The table lists the volume per atom, density and band gap of 9 crystals with the fluorite structure that contain fluorine, calculated with PBEsol in GPAW. Unlike the other columns, the mean atomic mass follows directly from the formula.

```
crystal  volume per atom (Å³)  mean atomic mass (u)  density (g/cm³)  band gap (eV)
CaF2                   13.307                  26.0            3.248           7.21
MgF2                   10.036                  20.8            3.436           6.24
SrF2                   15.962                  41.9            4.356           6.87
BaF2                   19.518                  58.4            4.972           6.72
SnF2                   16.191                  52.2            5.357           3.12
ZnF2                   10.347                  34.5            5.530           3.36
CdF2                   12.951                  50.1            6.428           2.92
PbF2                   17.024                  81.7            7.972           4.15
HgF2                   14.226                  79.5            9.283           0.95
```

A larger band gap tends to go with a lower density. Compare PbF2 with SnF2: PbF2 has the larger band gap (4.15 eV versus 3.12 eV) but the higher density (7.972 g/cm³ versus 5.357 g/cm³). HgF2 shows the smallest band gap, 0.95 eV, and CaF2 the largest, 7.21 eV. The band gap does not change in one direction along MgF2 6.24 eV, CaF2 7.21 eV, SrF2 6.87 eV, BaF2 6.72 eV, even though only one element descends its group.

The band gaps here come from PBEsol, which usually gives smaller values than experiment.